**Band gap and longitudinal speed of sound computed for a set of crystals that contain gallium**

Calculations with LDA in the unnamed plane-wave code gave the band gap and longitudinal speed of sound of the 6 crystals that contain gallium listed here. LDA usually underestimates band gaps compared with measured ones.

| crystal | band gap (eV) | longitudinal speed of sound (km/s) |
|---|---|---|
| ScAlGa2O6 (R3) | 4.0 | 8.270 |
| MnGaCo2 (Heusler) | 0.0 | 6.339 |
| ScAlGa2S6 (R3) | 1.3 | 6.249 |
| Ga4PN3 (P-43m) | 0.0 | 6.931 |
| ScAlGa2O6 (Cm) | 3.4 | 7.475 |
| MnGaNiRh (Pmmm) | 0.0 | 5.757 |

The 3 crystals that contain scandium had a mean band gap of 2.9 eV, the others one of 0.0 eV. As a tendency, the band gap was larger for crystals with a higher longitudinal speed of sound. Ga4PN3 and ScAlGa2S6 did not follow this tendency. Ga4PN3 had the higher longitudinal speed of sound of the two (6.931 km/s against 6.249 km/s), but its band gap of 0.0 eV was smaller than the 1.3 eV of ScAlGa2S6.